All entries in the table come from LDA calculations in the unnamed code and give the density, transverse speed of sound and elastic constant C13 of 9 crystals that contain lithium.

```
crystal,structure,density (g/cm³),transverse speed of sound (km/s),C13 (GPa)
LiCoO2,R-3m,5.4,4.3,84.0
Li8TiO6,P6_3cm,2.5,4.7,51.4
Li8GeO6,P6_3cm,2.8,4.5,50.9
Na2Li2Ta3NbO12,R3,6.7,3.5,82.6
Li8SnO6,P6_3cm,3.2,3.8,48.5
Li3PSe4,I-42m,3.6,1.6,30.0
NaLiTaNbO6,R3,6.1,3.5,77.7
Na2Li2TaNb3O12,R3,5.4,3.6,76.5
LiNiCu2,P4/mmm,7.6,2.6,134.4
```

Crystals with a higher density tend to have a higher elastic constant C13 as well. Compared with Li8TiO6, Li3PSe4 has a higher density (3.6 g/cm³ versus 2.5 g/cm³) and yet a lower elastic constant C13 (30.0 GPa versus 51.4 GPa). Values of elastic constant C13 range from 30.0 GPa for Li3PSe4 to 134.4 GPa for LiNiCu2.